## The electron affinity, band gap and ionisation energy of films with (100) faces

None of the values in this table are measured. The electron affinity, band gap and ionisation energy of these 7 films with (100) faces come from HSE06 calculations carried out in VASP 6.6.1. The structures used here had already been relaxed with another method, r2SCAN.

| crystal | crystal structure | film | electron affinity (eV) | band gap (eV) | ionisation energy (eV) |
|---|---|---|---|---|---|
| Hg5TeSe4(100) | I-4m2 | 8.8 Å | 4.5 | 1.19 | 5.642 |
| ScIn2N3(100) | Cmc2_1 | 16.0 Å | 3.9 | 2.21 | 6.106 |
| Al2Ga3Sb5(100) | Imm2 | 6.5 Å | 4.5 | 0.61 | 5.140 |
| SnPbTeSe(100) | P4/nmm | 6.6 Å | 3.8 | 0.69 | 4.496 |
| NaCuSe(100) | P4/nmm | 10.1 Å | 3.1 | 1.11 | 4.196 |
| GaIn2Sb3(100) | Imm2 | 6.8 Å | 4.2 | 0.74 | 4.971 |
| SiSn(100) | Imm2 | 8.4 Å, H-capped | 3.2 | 1.74 | 4.903 |

In most cases, going to a crystal with a larger electron affinity also brings a higher ionisation energy. Al2Ga3Sb5(100) and ScIn2N3(100) run against this: Al2Ga3Sb5(100) has the larger electron affinity (4.5 eV against 3.9 eV), yet its ionisation energy is lower (5.140 eV against 6.106 eV).